The minimum direct gap and volume per atom of crystals of three elements, as calculated

Here are 10 crystals of three elements with their minimum direct gap and volume per atom, calculated with PBEsol using VASP.

\begin{tabular}{lrrr}
\hline
crystal & structure & minimum direct gap (eV) & volume per atom (Å³) \\
\hline
Li3AlN2 & I4\_1/amd & 0.5 & 10.264 \\
ZrHf3O8 & P-43m & 4.3 & 10.743 \\
Mg3NCl3 & Pm-3m & 2.4 & 16.488 \\
LiBeSb & P6\_3mc & 1.2 & 16.570 \\
Mg5Zn2S7 & Immm & 1.2 & 16.929 \\
LuYCl6 & P-6 & 3.9 & 22.820 \\
Rb3CuO2 & P2\_1/c & 1.5 & 23.188 \\
GeSnO4 & F-43m & 2.0 & 24.609 \\
K2AuSb & Cmcm & 1.0 & 32.816 \\
Ca2SbI & R-3m & 1.4 & 33.430 \\
\hline
\end{tabular}

Between the volume per atom and the minimum direct gap there is no clear connection in these results.